Table of electron affinity, band gap, ionisation energy and surface energy, films that contain oxygen

Calculated values (PBE+D3, SIESTA) of the electron affinity, band gap, ionisation energy and surface energy are tabulated for 13 films that contain oxygen.

| crystal | crystal structure | film | electron affinity (eV) | band gap (eV) | ionisation energy (eV) | surface energy (J/m²) |
|---|---|---|---|---|---|---|
| ZnO(10-10) | wurtzite | 5.6 Å | 4.496 | 1.53 | 6.030 | 1.29 |
| MgO(001) | rock salt | 8.4 Å | 1.238 | 3.86 | 5.097 | 1.40 |
| In2O3(0001) | R-3c | 4.8 Å | 4.470 | 1.23 | 5.705 | 1.37 |
| SiGeO4(100) | Cmmm | 12.3 Å | 5.729 | 2.20 | 7.927 | 1.48 |
| GeO2(0001) | P3_221 | 9.5 Å | 4.980 | 3.11 | 8.090 | 0.97 |
| CdSO4(100) | Pmn2_1 | 9.9 Å | 4.815 | 2.55 | 7.361 | 0.63 |
| ZnSnO3(100) | C2/m | 6.3 Å | 5.655 | 0.50 | 6.160 | 0.94 |
| La2O3(0001) | P-3m1 | 6.2 Å | 1.510 | 4.07 | 5.580 | 1.00 |
| CdO(110) | zinc blende | 9.0 Å | 4.976 | 0.64 | 5.614 | 1.05 |
| SnSiO4(010) | Cmmm | 12.9 Å | 6.201 | 1.09 | 7.286 | 1.38 |
| LaSbO4(001) | Pbcn | 7.7 Å | 4.318 | 1.84 | 6.156 | 1.32 |
| SiO2(0001) | P3_121 | 5.4 Å | 4.891 | 3.44 | 8.329 | 2.54 |
| MgPbO2(100) | P4/nmm | 9.6 Å | 3.421 | 1.34 | 4.758 | 0.93 |

In this set, the surface energy and the ionisation energy appear unrelated. A clear difference in the ionisation energy (5.097 eV against 7.286 eV) is found between MgO(001) and SnSiO4(010), despite almost equal surface energies (1.40 J/m² against 1.38 J/m²). Averaged over the 3 crystals that contain silicon, the surface energy is 1.80 J/m². Over the remaining crystals it is 1.09 J/m².